# Computed effective electron mass and volume per atom, crystals of space group P321

Below are 8 crystals of space group P321 with their effective electron mass and volume per atom, all calculated with PBEsol using Quantum ESPRESSO 7.5.

```
crystal         electron mass (mₑ)  volume per atom (Å³)
SiGeO4                       0.574                  16.8
CaH12Cl2O6                   0.451                   9.7
Cs3Sb2Cl9                    0.879                  32.6
Ba3NbGa3Si2O14               0.896                  14.1
Ba3TaGa3Si2O14               0.553                  14.1
CaH12Br2O6                   0.404                  10.4
CaH12I2O6                    0.367                  11.7
Na2TeO3                      1.090                  15.4
```

Crystals with a larger effective electron mass mostly have a larger volume per atom. CaH12Cl2O6 and CaH12I2O6 go against it. Although the effective electron mass of CaH12Cl2O6 (0.451 mₑ) is larger than that of CaH12I2O6 (0.367 mₑ), its volume per atom (9.7 Å³) is smaller than the 11.7 Å³ of CaH12I2O6. The largest volume per atom belongs to Cs3Sb2Cl9, at 32.6 Å³, and the smallest volume per atom to CaH12Cl2O6, at 9.7 Å³. The 3 crystals that contain calcium have a mean volume per atom of 10.6 Å³, the others one of 18.6 Å³.